**Table of minimum optical phonon frequency, lattice parameter a, Fermi velocity and bulk modulus for crystals with the antifluorite structure**

We calculated the minimum optical phonon frequency, lattice parameter a, Fermi velocity and bulk modulus of 7 crystals with the antifluorite structure with LDA, using VASP 6.6.1. The table collects the results.

| crystal | min. optical phonon at Γ (cm⁻¹) | a (Å) | mean Fermi velocity (×10⁵ m/s) | bulk modulus (GPa) |
|---|---|---|---|---|
| Pd2Si | 197 | 5.6224 | 5.603 | 194.75 |
| Cd2Si | 106 | 6.3052 | 9.636 | 69.40 |
| Cd2Ge | 100 | 6.4144 | 9.728 | 63.56 |
| Zn2Si | 136 | 5.7622 | 10.209 | 89.37 |
| Ga2Au | 149 | 6.0281 | 11.248 | 96.48 |
| In2Au | 121 | 6.4710 | 11.476 | 79.45 |
| In2Cd | 93 | 6.7265 | 13.353 | 49.37 |

Crystals with a larger lattice parameter a mostly have a lower bulk modulus. Compare Ga2Au and Zn2Si. The lattice parameter a of Ga2Au is larger, 6.0281 Å against 5.7622 Å, but its bulk modulus is higher: 96.48 GPa against 89.37 GPa. The lattice parameter a ranges from 5.6224 Å for Pd2Si up to 6.7265 Å for In2Cd. Averaged over the 3 crystals that contain silicon, the lattice parameter a is 5.8966 Å. Over the remaining ones it is 6.4100 Å.